### The band gaps of crystals of space group P6_3/mmc that contain arsenic

We calculated the band gaps of 7 crystals of space group P6_3/mmc that contain arsenic with LAK in VASP 6.6.1, and the results are listed below. All calculations start from crystal structures relaxed with PBEsol. Unlike the other columns, the mean atomic mass needs no calculation: it comes straight from the formula.

```
crystal  mean atomic mass (u)  band gap (eV)
K2AgAs                  65.25          0.000
K2LiAs                  40.01          1.123
K2InAs                  66.98          0.000
KZnAs                   59.80          1.166
K2NaAs                  44.03          0.858
NaBeAs                  35.64          1.867
K2HgAs                  88.43          0.000
```

The mean atomic mass and the band gap mostly pull in opposite directions here: a higher mean atomic mass usually comes with a smaller band gap. Not all crystals follow this pattern. The mean atomic mass is higher for KZnAs (59.80 u) than for K2LiAs (40.01 u), whereas the band gap of KZnAs (1.166 eV) is larger than that of K2LiAs (1.123 eV).